The following table reports calculated density and minimum direct gap for 9 crystals of two elements, obtained with vdW-DF3-opt1 in Quantum ESPRESSO.

| crystal | structure | density (g/cm³) | minimum direct gap (eV) |
|---|---|---|---|
| HfSe2 | CdI2 type | 7.60 | 1.416 |
| WO3 | P4/ncc | 7.18 | 1.177 |
| WO3 | P4/nmm | 6.87 | 0.572 |
| GaAs | zinc blende | 5.32 | 0.360 |
| MgTe | NiAs type | 4.87 | 2.001 |
| BaC2 | C2/m | 3.95 | 2.083 |
| SrC2 | C2/m | 3.31 | 2.538 |
| CaC2 | C2/m | 2.27 | 2.654 |
| MgC2 | C2/m | 2.25 | 3.534 |

Of all entries, the minimum direct gap is largest for MgC2, at 3.534 eV, and smallest for GaAs, at 0.360 eV. A higher density is, for most of the crystals, accompanied by a smaller minimum direct gap. This trend is not without exceptions. HfSe2 has a higher density than GaAs (7.60 g/cm³ against 5.32 g/cm³), yet its minimum direct gap is larger (1.416 eV against 0.360 eV).